Worked example: density of states near the Fermi level and maximum shift of a host atom of nickel vacancies

The table below lists the density of states near the Fermi level and maximum shift of a host atom of 11 nickel vacancies, all calculated with PBEsol in the unnamed plane-wave code.

```
crystal      crystal structure                                                defect  DOS within 0.4 eV of the Fermi level (states/eV per atom)  max. shift of a host atom (Å)
CoNi3Si8                  Cmmm            Ni vacancy (site 2 of 2), cell of 23 atoms                                                       0.27                          0.162
Ni3RuSi8                 Pm-3m                          Ni vacancy, cell of 23 atoms                                                       0.25                          0.292
NiPt3               Cu3Au type                          Ni vacancy, cell of 31 atoms                                                       1.43                          0.024
Ni2Si3                P6_3/mmc                          Ni vacancy, cell of 39 atoms                                                       0.29                          0.199
FeCo2Ni                   P3m1                          Ni vacancy, cell of 35 atoms                                                       1.10                          0.040
NbNi3                     Pmmn            Ni vacancy (site 2 of 2), cell of 31 atoms                                                       0.69                          0.091
Fe7Ni                     Cmmm                          Ni vacancy, cell of 31 atoms                                                       1.04                          0.090
Ti2CoNi2Si4               P3m1  Ni vacancy (next to 5 Si and 3 Ti), cell of 35 atoms                                                       0.38                          0.239
Ni2Cu7                   P-31m                          Ni vacancy, cell of 26 atoms                                                       0.55                          0.038
GaNi7P2                 I4/mmm           Ni vacancy (12-fold site), cell of 49 atoms                                                       0.53                          0.030
Ni2Pd3PtSi3               Amm2                          Ni vacancy, cell of 35 atoms                                                       0.25                          0.093
```

Broadly speaking, where the maximum shift of a host atom is larger, the density of states near the Fermi level is lower. Compare the Ni vacancy in Fe7Ni with the Ni vacancy in GaNi7P2. Although the Ni vacancy in Fe7Ni has the larger maximum shift of a host atom of the two (0.090 Å and 0.030 Å), its density of states near the Fermi level of 1.04 states/eV per atom is higher than the 0.53 states/eV per atom of the Ni vacancy in GaNi7P2. The 5 crystals that contain silicon have a mean maximum shift of a host atom of 0.197 Å, while the rest have a mean of 0.052 Å. Of the crystals in the table, the Ni vacancy in Ni3RuSi8 has the largest maximum shift of a host atom, at 0.292 Å, and the Ni vacancy in NiPt3 has the smallest, at 0.024 Å.